Calculated c-axis lattice thermal conductivity at 300 K, mean nearest-neighbour distance and band gap of crystals that contain oxygen

We calculate the c-axis lattice thermal conductivity at 300 K, mean nearest-neighbour distance and band gap of 17 crystals that contain oxygen. We use r2SCAN and run the calculations in the unnamed plane-wave code. The table below shows the results. The column of mean atomic mass needs no calculation. The formula determines it.

| crystal | structure | c-axis lattice thermal conductivity at 300 K (W/(m K)) | mean nearest-neighbour distance (Å) | band gap (eV) | mean atomic mass (u) |
|---|---|---|---|---|---|
| Ti2N2O | I4/mmm | 23 | 1.884 | 0.99 | 27.9 |
| HfSiO4 | I4_1/amd | 22 | 1.705 | 6.00 | 45.1 |
| InGaZnO4 | R3m | 17 | 1.981 | 1.77 | 44.8 |
| Zr2N2O | I4/mmm | 17 | 2.042 | 2.04 | 45.3 |
| MgO | R-3m | 15 | 2.102 | 4.99 | 20.2 |
| Zn2GaIn3O8 | R-3m | 15 | 2.040 | 2.06 | 48.1 |
| LaScO3 | P-6m2 | 13 | 2.221 | 1.96 | 46.4 |
| GaIn3Cd2O8 | R-3m | 12 | 2.097 | 1.61 | 54.8 |
| Zr2SiGeO8 | I-4 | 9 | 1.782 | 4.69 | 34.3 |
| Ba3HfSn2O9 | P-3m1 | 7 | 2.239 | 3.37 | 64.8 |
| Ba2TiSnO6 | P4mm | 7 | 2.138 | 3.07 | 53.7 |
| YVO4 | I4_1/a | 6 | 1.827 | 3.17 | 34.0 |
| LuVO4 | I4_1/a | 5 | 1.820 | 2.94 | 48.3 |
| NaTaO3 | R3c | 4 | 2.028 | 3.41 | 50.4 |
| La2O3 | P-3m1 | 4 | 2.438 | 4.23 | 65.2 |
| SrWO4 | I4_1/a | 3 | 1.918 | 4.97 | 55.9 |
| MoPbO4 | I4_1/a | 1 | 1.916 | 3.01 | 61.2 |

The c-axis lattice thermal conductivity at 300 K and the mean atomic mass tend to move in opposite directions. A higher c-axis lattice thermal conductivity at 300 K usually goes with a lower mean atomic mass. An exception is Zn2GaIn3O8 against YVO4: Zn2GaIn3O8 has the higher c-axis lattice thermal conductivity at 300 K of the two (15 W/(m K) against 6 W/(m K)), yet its mean atomic mass of 48.1 u is higher than that of YVO4 (34.0 u). Ba3HfSn2O9 and NaTaO3 also break the trend. Ba3HfSn2O9 has the higher c-axis lattice thermal conductivity at 300 K, 7 W/(m K) against 4 W/(m K). Yet its mean atomic mass is higher than that of NaTaO3, 64.8 u against 50.4 u. At the top of the c-axis lattice thermal conductivity at 300 K scale stands Ti2N2O, with 23 W/(m K). At the bottom stands MoPbO4, with 1 W/(m K).